Table: minimum optical phonon frequency, density, formation energy and maximum zone-centre phonon frequency without LO shift for crystals of space group I-4m2 that contain selenium

For 16 crystals of space group I-4m2 that contain selenium, the minimum optical phonon frequency, density, formation energy and maximum zone-centre phonon frequency without LO shift were computed with PET-OMAD-S in UPET 0.3.1. The table shows them.

<table>
<tr><th>crystal</th><th>min. optical phonon at Γ (cm⁻¹)</th><th>density (g/cm³)</th><th>formation energy (eV/atom)</th><th>max. phonon at Γ, no LO shift (cm⁻¹)</th></tr>
<tr><td>Mg5TeSe4</td><td>39</td><td>3.4</td><td>−1.1269</td><td>306</td></tr>
<tr><td>Be5SeS4</td><td>112</td><td>2.9</td><td>−1.0456</td><td>643</td></tr>
<tr><td>ScSnSe2I</td><td>23</td><td>4.6</td><td>−0.8804</td><td>253</td></tr>
<tr><td>ScGeSbSe4</td><td>−99</td><td>5.4</td><td>−0.6859</td><td>253</td></tr>
<tr><td>Zn2CdSe3</td><td>48</td><td>5.5</td><td>−0.6267</td><td>215</td></tr>
<tr><td>Cd7Se2S5</td><td>29</td><td>5.1</td><td>−0.6100</td><td>280</td></tr>
<tr><td>MgHg2SeS2</td><td>21</td><td>6.2</td><td>−0.5934</td><td>340</td></tr>
<tr><td>ZnCd2Se3</td><td>41</td><td>5.6</td><td>−0.5901</td><td>205</td></tr>
<tr><td>Cd4HgSeS4</td><td>29</td><td>5.6</td><td>−0.5268</td><td>279</td></tr>
<tr><td>Zn2HgTe2Se</td><td>30</td><td>6.6</td><td>−0.3656</td><td>191</td></tr>
<tr><td>CdPb4Se5</td><td>−38</td><td>6.1</td><td>−0.3263</td><td>166</td></tr>
<tr><td>In2AgAsSe2</td><td>37</td><td>5.7</td><td>−0.3030</td><td>215</td></tr>
<tr><td>InGeBiSe4</td><td>−98</td><td>6.7</td><td>−0.2621</td><td>152</td></tr>
<tr><td>InGeSbSe4</td><td>−98</td><td>6.0</td><td>−0.2426</td><td>186</td></tr>
<tr><td>GaGeBiSe4</td><td>−100</td><td>6.6</td><td>−0.2140</td><td>171</td></tr>
<tr><td>GaGeSbSe4</td><td>−106</td><td>5.8</td><td>−0.1990</td><td>218</td></tr>
</table>

As a tendency, a higher density goes with a higher formation energy. Zn2HgTe2Se and GaGeSbSe4 go against this. The density of Zn2HgTe2Se is higher (6.6 g/cm³ against 5.8 g/cm³), but its formation energy is lower (−0.3656 eV/atom against −0.1990 eV/atom). Likewise, the density of MgHg2SeS2 is higher than that of In2AgAsSe2 (6.2 g/cm³ and 5.7 g/cm³), yet its formation energy is lower, with −0.5934 eV/atom for MgHg2SeS2 and −0.3030 eV/atom for In2AgAsSe2. InGeBiSe4 has the highest density in the table (6.7 g/cm³). The lowest density belongs to Be5SeS4 (2.9 g/cm³).

If you see a negative number among the phonon frequencies, that is an imaginary frequency, so the structure would not be stable in this form.